The longitudinal speed of sound, Young's modulus and elastic constant C11 of 9 crystals that contain strontium are given below. These values come from calculations with GAM in VASP.

| crystal | structure | longitudinal speed of sound (km/s) | Young's modulus (GPa) | C11 (GPa) |
|---|---|---|---|---|
| Sr2Au2AsP | P-6m2 | 3.46 | 72 | 113 |
| SrIrAs | P6_3/mmc | 3.67 | 77 | 149 |
| SrCa2Te3 | P-3m1 | 3.72 | 50 | 57 |
| SrRhAs | P6_3/mmc | 3.91 | 63 | 121 |
| SrCa2Se3 | P-3m1 | 4.53 | 69 | 77 |
| SrCa2SbN | P4/mmm | 5.02 | 92 | 96 |
| SrCa2AsN | P4/mmm | 5.44 | 97 | 110 |
| SrCa2S3 | P-3m1 | 5.88 | 88 | 98 |
| SrB2C2 | I4/mcm | 8.25 | 224 | 381 |

For SrB2C2 the longitudinal speed of sound is 8.25 km/s, the highest value in the table. For Sr2Au2AsP it is 3.46 km/s, the lowest value. There is a general trend between the Young's modulus and the longitudinal speed of sound. It is not strict, but a higher Young's modulus mostly means a higher longitudinal speed of sound. An exception to the trend: Sr2Au2AsP has a higher Young's modulus than SrCa2Te3 (72 GPa against 50 GPa), but a lower longitudinal speed of sound (3.46 km/s against 3.72 km/s). Split the table into two groups. The 4 crystals that contain arsenic have a mean longitudinal speed of sound of 4.12 km/s. The others have a mean of 5.48 km/s.